## Calculated maximum atomic spin moment and formation energy of crystals of space group I4/mmm that contain oxygen

Calculated values of maximum atomic spin moment and formation energy for 11 crystals of space group I4/mmm that contain oxygen are collected in the table. All calculations used PBE+U and were run in VASP.

| crystal | max. spin moment of an atom (μB) | formation energy (eV/atom) |
|---|---|---|
| Ba2SrNi2O6 | 1.56 | -2.14 |
| Ba5Mn3O10 | 4.14 | -2.50 |
| Sr4V3TlO12 | 0.97 | -2.64 |
| SrCa4Fe2O8 | 3.00 | -2.65 |
| Ba2VSbO6 | 1.88 | -2.71 |
| BaTa2Fe2O9 | 4.22 | -2.78 |
| Sr2VPO6 | 1.86 | -2.85 |
| Sr3Cr2O5F2 | 2.85 | -3.06 |
| Gd2Ti2Se2O5 | 6.86 | -3.20 |
| Gd2Ti2S2O5 | 6.86 | -3.28 |
| Eu4Ti3O10 | 6.70 | -3.49 |

Ordered by formation energy, the crystals fall roughly into the reverse order of maximum atomic spin moment. Compared with Sr2VPO6, Ba5Mn3O10 has a higher formation energy (-2.50 eV/atom against -2.85 eV/atom) but a larger maximum atomic spin moment (4.14 μB against 1.86 μB), contrary to the trend. The lowest formation energy, -3.49 eV/atom, belongs to Eu4Ti3O10, and the highest, -2.14 eV/atom, to Ba2SrNi2O6. Crystals that contain titanium, 3 in number, average -3.32 eV/atom in formation energy, while the remainder average -2.67 eV/atom.